Listed are 19 crystals that contain silicon together with their elastic constant C33, density, elastic constant C11 and minimum optical phonon frequency. The numbers come from calculations with PET-OMat-S, run in UPET.

| crystal | structure | C33 (GPa) | density (g/cm³) | C11 (GPa) | min. optical phonon at Γ (cm⁻¹) |
|---|---|---|---|---|---|
| SiSn2Pb5 | P3m1 | 45.9 | 7.03 | 38.9 | 12.1 |
| CrAg6SiO8 | R3 | 84.2 | 5.79 | 46.6 | 29.5 |
| Si2Ge3Sn2C | R3m | 138.9 | 4.81 | 67.0 | 35.4 |
| TaSiGe2 | P-4m2 | 140.4 | 6.30 | 77.7 | 45.4 |
| Ti2SiCN2 | P3m1 | 534.0 | 4.89 | 87.4 | 86.9 |
| SiGe3Sn2 | P3m1 | 109.7 | 4.92 | 97.1 | 39.2 |
| Mn2GaAg4Si | R-3m | 157.9 | 8.09 | 138.6 | 42.1 |
| Si5Ge7 | P3m1 | 153.1 | 4.03 | 145.4 | 45.2 |
| Ce4MnFe3Si4 | P-4m2 | 102.3 | 6.80 | 162.8 | 21.6 |
| CuSi2 | I4/mcm | 164.9 | 4.72 | 166.0 | 39.3 |
| Y4MnFe3Si4 | P-4m2 | 93.2 | 5.34 | 167.7 | 56.5 |
| LaCoPtSi2 | I-4m2 | 194.3 | 8.61 | 189.0 | 113.3 |
| HfVSi2 | R-3m | 209.1 | 7.54 | 204.7 | 173.6 |
| Ti2SiN | R-3m | 265.1 | 4.52 | 230.7 | 155.1 |
| LaOs3Si2 | P6/mmm | 309.8 | 12.40 | 277.1 | -55.1 |
| W2SiC | R-3m | 348.4 | 12.96 | 288.8 | 89.5 |
| Ru6SiGe | R-3m | 319.4 | 10.46 | 370.4 | 29.0 |
| TaV5Si2C4 | P-3m1 | 348.7 | 6.77 | 373.5 | 76.3 |
| WSi2 | P6_222 | 368.9 | 9.75 | 395.9 | 137.7 |

The elastic constant C11 spans a range from 38.9 GPa for SiSn2Pb5 up to 395.9 GPa for WSi2, which mark the lowest and highest values in the set. By and large, the elastic constant C11 and the elastic constant C33 rise together here: where the elastic constant C11 is higher, the elastic constant C33 is usually higher too.

The trend does not hold for LaCoPtSi2 compared with Ti2SiCN2. Although LaCoPtSi2 has the higher elastic constant C11, 189.0 GPa against 87.4 GPa, its elastic constant C33 of 194.3 GPa is lower than the 534.0 GPa of Ti2SiCN2. Averaged over the 3 crystals that contain tin, the elastic constant C11 is 67.7 GPa, compared with 207.6 GPa for the rest. A word on the phonon frequencies listed here: any negative number marks an imaginary frequency, which tells us the structure is unstable in this form.